What follows is a table of ionisation energy, electron affinity and band gap for 9 films with (11-20) faces, computed with PBE+D4 in CP2K 2026.2. The crystal structures themselves had been relaxed beforehand with a different method, PBEsol.

```
crystal,crystal structure,film,ionisation energy (eV),electron affinity (eV),band gap (eV)
InCuO2(11-20),P6_3/mmc,5.0 Å,4.504,4.3,0.196
GaInSb2(11-20),R3m,8.9 Å,4.497,3.8,0.671
GaBP2(11-20),P3m1,7.0 Å,5.218,4.2,0.969
Ga2InSb2As(11-20),P3m1,4.3 Å,4.801,3.6,1.151
InAlN2(11-20),P3m1,6.6 Å,5.460,4.2,1.225
GaAlN2(11-20),R3m,7.8 Å,5.597,3.6,1.948
LiAgF2(11-20),P6_3/mmc,4.4 Å,6.221,4.1,2.072
CsRbH2(11-20),R-3m,8.6 Å,2.977,0.8,2.214
AlGaPN(11-20),P3m1,3.5 Å,5.716,3.2,2.506
```

The band gap and the electron affinity mostly move in opposite directions here, with a larger band gap usually meaning a smaller electron affinity. The tendency does not hold for InAlN2(11-20) and GaInSb2(11-20). Although InAlN2(11-20) has a larger band gap (1.225 eV against 0.671 eV), its electron affinity (4.2 eV) is larger than that of GaInSb2(11-20) (3.8 eV).

Of the crystals in the table, AlGaPN(11-20) has the largest band gap (2.506 eV) and InCuO2(11-20) the smallest band gap (0.196 eV). Among the 4 crystals that contain indium, the band gap averages 0.811 eV, while the other crystals average 1.942 eV.